**Crystals of space group R3 compared by mean nearest-neighbour distance, formation energy and shear modulus**

The table below lists the mean nearest-neighbour distance, formation energy and shear modulus of 11 crystals of space group R3, calculated with PET-OMat-S in UPET 0.3.1. Unlike the other columns, the mean atomic mass comes from the formula alone and not from the calculations.

| crystal | mean atomic mass (u) | mean nearest-neighbour distance (Å) | formation energy (eV/atom) | shear modulus (GPa) |
|---|---|---|---|---|
| K6NbSbSe8 | 67.6 | 2.802 | −0.99 | 7.4 |
| Ir3RuSn4 | 144.1 | 2.753 | −0.08 | 49.5 |
| FeIr3Sn4 | 138.4 | 2.712 | 0.00 | 46.6 |
| Pd4Te7S | 112.6 | 2.692 | −0.28 | 13.0 |
| Ca3SiGe5 | 56.8 | 2.685 | −0.45 | 33.8 |
| Fe3PdPt3 | 122.7 | 2.663 | −0.14 | 59.4 |
| Pd4Te3S5 | 80.7 | 2.481 | −0.19 | 18.9 |
| Si11Ge | 31.8 | 2.366 | 0.01 | 61.0 |
| MnCrIr6Si8 | 92.8 | 2.343 | −0.51 | 48.5 |
| Fe4Si3Ge | 47.5 | 2.288 | −0.38 | 122.7 |
| ScAl5N6 | 22.0 | 1.916 | −1.47 | 98.0 |

Sorting the table by shear modulus shows the mean nearest-neighbour distance changing in the opposite direction in most cases, if not in all. Compare Ir3RuSn4 with Pd4Te3S5. The former has the higher shear modulus, 49.5 GPa against 18.9 GPa, but its mean nearest-neighbour distance is larger, 2.753 Å against 2.481 Å. Fe3PdPt3 and MnCrIr6Si8 likewise run against the tendency, since Fe3PdPt3 combines the higher shear modulus of the two, 59.4 GPa versus 48.5 GPa, with a mean nearest-neighbour distance of 2.663 Å that is larger than the 2.343 Å found for MnCrIr6Si8. The 3 crystals that contain iron have a mean shear modulus of 76.2 GPa, while the remaining ones average 41.3 GPa.